I calculated the shear modulus, mean nearest-neighbour distance, density and elastic constant C12 of 8 crystals of three elements with PET-MAD-S 1.6, using UPET 0.3.1, and the values are collected below.

\begin{tabular}{lrrrr}
\hline
crystal & shear modulus (GPa) & mean nearest-neighbour distance (Å) & density (g/cm³) & C12 (GPa) \\
\hline
TiRuC (P-62m) & 135.6 & 2.280 & 8.1 & 214.25 \\
CaSnO3 (cubic perovskite) & 95.8 & 2.176 & 5.3 & 78.66 \\
Al10WMo (P312) & 88.4 & 2.731 & 5.0 & 79.42 \\
SrCaPt10 (P6/mmm) & 75.1 & 2.753 & 15.6 & 103.24 \\
LiHfGe (I4/mmm) & 60.4 & 2.703 & 8.3 & 85.58 \\
Mg6As3P (R-3m) & 39.3 & 2.613 & 2.9 & 30.18 \\
Al4SbAs3 (P3m1) & 35.4 & 2.490 & 3.8 & 43.14 \\
KMg2Ga (F-43m) & 3.8 & 3.232 & 2.5 & 21.32 \\
\hline
\end{tabular}

TiRuC has the highest elastic constant C12 in the table (214.25 GPa), and KMg2Ga has the lowest elastic constant C12 (21.32 GPa). In general, where the elastic constant C12 is higher, the density tends to be higher too. TiRuC and SrCaPt10 go against this. TiRuC has the higher elastic constant C12 of the two (214.25 GPa against 103.24 GPa), but its density of 8.1 g/cm³ is lower than the 15.6 g/cm³ of SrCaPt10.